**Point defects in crystals that contain silver: change in volume per atom, maximum atomic spin moment and substitution energy**

The data cover 9 point defects in crystals that contain silver. Their change in volume per atom, maximum atomic spin moment and substitution energy were computed in the unnamed code at the PBEsol level.

```
crystal,crystal structure,defect,change in volume (%),max. spin moment of an atom (μB),substitution energy (eV)
InAgO2,R-3m,"Hg-doped, cell of 28 atoms",1.190,0.057,4.14
CdAg2SiS4,Pmn2_1,"Sb-doped, cell of 32 atoms",3.027,0.156,2.50
ZnAg2SiS4,Pc,"As-doped, cell of 32 atoms",0.776,0.223,1.96
Al2CoAg,P4/mmm,"Zn-doped, cell of 32 atoms",-0.155,0.512,0.49
K2Ag2SiGeO6,C2,"Ni-doped, cell of 36 atoms",-2.335,0.823,0.71
ZnAg2GeTe4,I-4,"V-doped, cell of 32 atoms",-0.609,1.270,0.35
CoAg,R-3m,"Mg-doped, cell of 32 atoms",-0.186,1.784,-0.90
TiAg,P4/nmm,"Mn-doped, cell of 32 atoms",-0.867,3.010,1.00
SmCu4Ag,F-43m,"Pd-doped, cell of 24 atoms",-0.785,5.456,-0.56
```

Hg-doped InAgO2 has the highest substitution energy, with 4.14 eV. Mg-doped CoAg has the lowest, with −0.90 eV. The substitution energy mostly falls as the maximum atomic spin moment rises. Crystals with a larger maximum atomic spin moment usually show a lower substitution energy. Mn-doped TiAg and Zn-doped Al2CoAg go against this tendency. Mn-doped TiAg has the larger maximum atomic spin moment of the two (3.010 μB against 0.512 μB). Yet its substitution energy is higher (1.00 eV against 0.49 eV).